The table lists the minimum optical phonon frequency, density, mean nearest-neighbour distance and maximum zone-centre phonon frequency without LO shift of 14 crystals of space group Pmma, which I calculated with SevenNet-l3i5 in SevenNet.

```
crystal     min. optical phonon at Γ (cm⁻¹)  density (g/cm³)  mean nearest-neighbour distance (Å)  max. phonon at Γ, no LO shift (cm⁻¹)
PtW                                      46             20.2                               2.7544                                182.93
PtMo                                     48             15.6                               2.7539                                191.75
Pt2SiGe                                 -46             13.2                               2.5363                                294.03
NbCd                                    -44              8.9                               2.8448                                157.68
HfRuSi2                                  21              8.8                               2.5420                                401.94
HfPdSi2                                  59              8.6                               2.5691                                354.21
Pd2SiGe                                 -38              8.4                               2.5076                                305.11
Fe2CoNi                                  50              8.3                               2.4623                                272.47
TiPd                                     68              8.1                               2.7445                                197.27
ZnCdSnO4                                 48              6.4                               2.0604                                633.74
Li2BiSbO4                              -201              6.2                               2.1608                                512.41
Li2BiSbTe4                             -116              5.9                               2.9690                                205.94
SiGe                                    118              3.8                               2.3987                                456.32
SnSiO4                                 -172              2.6                               1.7179                               1097.14
```

At the top of the range in mean nearest-neighbour distance is Li2BiSbTe4 with 2.9690 Å, at the bottom SnSiO4 with 1.7179 Å. In general, where the maximum zone-centre phonon frequency without LO shift is higher, the mean nearest-neighbour distance tends to be smaller. Compared with Fe2CoNi, HfRuSi2 has a higher maximum zone-centre phonon frequency without LO shift (401.94 cm⁻¹ against 272.47 cm⁻¹) and still a mean nearest-neighbour distance that is larger (2.5420 Å against 2.4623 Å).

Negative entries in the phonon table mark imaginary frequencies. They show that the structure is not stable in this form.